Each of the 10 crystals of space group Cm in the table was calculated with PBEsol using VASP, and the columns give their band gap, effective electron mass, effective hole mass and density.

```
crystal	band gap (eV)	electron mass (mₑ)	hole mass (mₑ)	density (g/cm³)
Y3Ga3In2N8	1.129	0.16	1.38	6.95
MnHgTe2	0.315	0.08	0.43	6.68
Li2HgSnSe3S	0.884	0.14	0.36	5.04
Mg2Zn3CdTe2Se4	0.732	0.11	0.29	4.86
Al3GaInSb5	0.636	0.05	0.11	4.81
Li4Nb4S7O	0.802	0.82	0.69	4.51
AlIn4P5	0.979	0.08	0.17	4.38
Al5In3Sb2As2P4	0.537	0.12	0.20	4.15
Sc3AlGaBN6	1.865	0.67	0.68	3.94
Sc4AsN3	0.983	0.83	0.95	3.69
```

If the crystals are compared in pairs, the one with the larger effective hole mass mostly has the larger effective electron mass too. MnHgTe2 and Al5In3Sb2As2P4 go against this trend. MnHgTe2 has the larger effective hole mass of the two (0.43 mₑ against 0.20 mₑ), yet its effective electron mass, 0.08 mₑ, is smaller than that of Al5In3Sb2As2P4, 0.12 mₑ. With PBEsol, calculated band gaps tend to come out smaller than those found in measurements.